# Work function and density of states near the Fermi level of films with (100) faces

Each of the 11 films with (100) faces in the table was calculated with LDA using VASP, and the columns give their work function and density of states near the Fermi level. The crystal structures used here had been relaxed beforehand with PBE.

```
crystal	crystal structure	film	work function (eV)	DOS within 0.2 eV of the Fermi level (states/eV per atom)
CaBe2Ge2(100)	P4/nmm	12.1 Å	4.109	0.22
BaNiCuAs2(100)	I-4m2	6.3 Å	3.863	0.84
NiSi(100)	Pnma	7.8 Å	5.064	0.57
TaPd3(100)	I4/mmm	7.9 Å	5.051	0.85
TiAl4(100)	C2/m	10.8 Å	4.594	0.57
CoNi2Si6(100)	I4/mmm	3.8 Å	4.783	0.44
W2Mo(100)	C2/m	19.1 Å	4.343	0.76
YAlGe(100)	Cmcm	4.1 Å	3.786	0.43
TiMo(100)	Cmmm	11.1 Å	3.930	1.38
TiMoSi2(100)	Pmn2_1	7.9 Å	4.561	0.75
LaAl3Ag(100)	I4mm	6.6 Å	3.912	0.57
```

Of the crystals listed, TiMo(100) has the highest density of states near the Fermi level, 1.38 states/eV per atom, and CaBe2Ge2(100) the lowest, 0.22 states/eV per atom. For these crystals, the work function and the density of states near the Fermi level appear to be unrelated. Although the work function is almost equal for TiMo(100) (3.930 eV) and LaAl3Ag(100) (3.912 eV), the density of states near the Fermi level differs markedly, 1.38 states/eV per atom against 0.57 states/eV per atom.